Here are 8 crystals that contain lithium with their formation energy, volume per atom and density. The values were calculated with LDA, using VASP. I should add that the mean atomic mass was not calculated in the runs. You get it from the formula alone.

```
crystal	structure	formation energy (eV/atom)	mean atomic mass (u)	volume per atom (Å³)	density (g/cm³)
KLiTe	P4/nmm	-1.121	58	27.6	3.48
Li5MoAsPN	Pmmm	-0.599	28	12.4	3.73
Li2CuO2	C2/m	-1.518	22	9.3	3.93
CsLiNb2S6	R32	-1.013	52	21.0	4.11
KLi4TaO5	P-1	-2.610	30	10.3	4.79
LiLaI4	Pmc2_1	-1.713	109	35.7	5.06
Li2NbOsO6	R3	-2.271	39	10.1	6.49
Li2NbOsSe6	R3	-0.523	77	19.2	6.67
```

On the whole, the volume per atom goes up with the mean atomic mass: where the mean atomic mass is higher, the volume per atom is mostly larger too. An example that does not fit is Li2NbOsO6, whose mean atomic mass of 39 u is higher than the 28 u of Li5MoAsPN, while its volume per atom, at 10.1 Å³, is smaller than the 12.4 Å³ of Li5MoAsPN. Among the 3 crystals that contain oxygen, the volume per atom averages 9.9 Å³, while the other crystals average 23.2 Å³.